## Table of calculated band gaps: crystals of four elements

We calculate the band gaps of 12 crystals of four elements with HSEsol, using VASP, and collect the values in the table below. The crystal structures come from a prior relaxation with PBE. The formula alone fixes the mean atomic mass, so this column is not a calculated result.

```
crystal      structure  mean atomic mass (u)  band gap (eV)
Cd6Te2SeS3        P31m                  92.1           1.04
Zn3Cd2TeSe4       Imm2                  86.4           1.27
AlInSbAs          Pmm2                  84.6           0.59
Ge3TeSeS            Cm                  76.1           0.26
Zn6Te2SeS3        P31m                  68.6           1.54
Y3Sc2In3N8          Pm                  50.8           2.25
Sr2ScTaO6         Pmm2                  49.7           2.74
YSc2InN4        I4/mmm                  43.7           1.59
GaInBN3           P3m1                  39.6           1.83
SiSnN2O             Cc                  38.2           3.56
KLaTi2O6          Amm2                  37.0           3.48
Sr2TiSi2O8        P4bm                  31.3           5.83
```

The largest band gap belongs to Sr2TiSi2O8 (5.83 eV), the smallest to Ge3TeSeS (0.26 eV). The table shows a tendency for the band gap to decrease as the mean atomic mass increases.

Cd6Te2SeS3 departs from this tendency: its mean atomic mass is higher than that of Ge3TeSeS (92.1 u against 76.1 u), yet its band gap is larger (1.04 eV against 0.26 eV). Among the 4 crystals that contain oxygen, the mean band gap is 3.90 eV, against 1.30 eV for all other entries.